## Effective electron mass and ionisation energy of single layers

Each row gives one of 12 single layers. The columns hold the effective electron mass and ionisation energy, as calculated with r2SCAN+rVV10 in VASP 6.6.1. Structures were relaxed beforehand with PBE+D3(BJ).

| crystal | electron mass (mₑ) | ionisation energy (eV) |
|---|---|---|
| Mg4H2O5 | 0.874 | 3.888 |
| AuI | 1.221 | 5.091 |
| Sb2TeSeS | 0.150 | 5.264 |
| BiSbTe2Se | 0.139 | 5.292 |
| WSeS | 0.414 | 5.563 |
| WS2 | 0.314 | 5.887 |
| MoS2 | 0.471 | 6.135 |
| Hf2SeS3 | 0.405 | 6.271 |
| Ta2Se5 | 0.377 | 6.420 |
| GaS | 0.559 | 6.544 |
| CdI2 | 0.468 | 6.614 |
| InBrO | 0.362 | 7.555 |

InBrO has the highest ionisation energy in the table, at 7.555 eV. Mg4H2O5 has the lowest, at 3.888 eV. Knowing the ionisation energy of a crystal in this table says little about its effective electron mass.